A table of crystals of space group P4/mmm that contain sulfur and their Poisson's ratio and volume per atom

The table lists 10 crystals of space group P4/mmm that contain sulfur. For each one it gives the Poisson's ratio and volume per atom. All values were calculated with MACE-MPA-0 in MACE.

\begin{tabular}{lrr}
\hline
crystal & Poisson's ratio & volume per atom (Å³) \\
\hline
CaNbSO2 & 0.3601 & 16.11 \\
CeTiSO2 & 0.3598 & 14.76 \\
PrTiSO2 & 0.3541 & 15.11 \\
Cd2SO & 0.3498 & 17.00 \\
LiInS & 0.3407 & 22.61 \\
CdHgS2 & 0.3402 & 21.49 \\
Cd2SeS & 0.3036 & 22.30 \\
SnPb3Te3S & 0.2781 & 33.10 \\
Al2TeS & 0.2713 & 21.81 \\
BaSnSO2 & 0.2273 & 18.56 \\
\hline
\end{tabular}

- Sort the crystals by Poisson's ratio, and the volume per atom mostly falls as you go.
- Not every crystal fits. LiInS has a higher Poisson's ratio than BaSnSO2, 0.3407 against 0.2273. Yet its volume per atom is larger, 22.61 Å³ against 18.56 Å³.
- At the top for Poisson's ratio stands CaNbSO2, with 0.3601. At the bottom stands BaSnSO2, with 0.2273.